We calculated the density, mean nearest-neighbour distance and formation energy of 10 crystals of space group Pnma. The method was PBEsol, and the program was GPAW.

| crystal | density (g/cm³) | mean nearest-neighbour distance (Å) | formation energy (eV/atom) |
|---|---|---|---|
| LaLuS3 | 5.8 | 2.66 | −2.1690 |
| ZrRuP | 8.3 | 2.50 | −1.2194 |
| NbP | 6.5 | 2.48 | −0.9654 |
| HfTaSi | 12.4 | 2.63 | −0.7391 |
| PtSi | 12.4 | 2.43 | −0.7139 |
| TiGe | 6.4 | 2.55 | −0.6755 |
| MnB | 6.7 | 1.97 | −0.5248 |
| K3LiGe4 | 3.0 | 2.89 | −0.2546 |
| Rb3LiGe4 | 3.7 | 2.95 | −0.2487 |
| Na3LiGe4 | 3.3 | 2.77 | −0.1901 |

Of all crystals listed, Rb3LiGe4 has the largest mean nearest-neighbour distance (2.95 Å). MnB has the smallest mean nearest-neighbour distance (1.97 Å). The mean nearest-neighbour distance generally decreases with increasing density. This holds for most, though not necessarily all, of the crystals.

HfTaSi and NbP run against this trend. HfTaSi has the higher density (12.4 g/cm³ against 6.5 g/cm³). Yet its mean nearest-neighbour distance is larger, at 2.63 Å against 2.48 Å. Consider Na3LiGe4 2.77 Å, K3LiGe4 2.89 Å, Rb3LiGe4 2.95 Å. Here one element is replaced by the next one down its group, and the mean nearest-neighbour distance increases every time.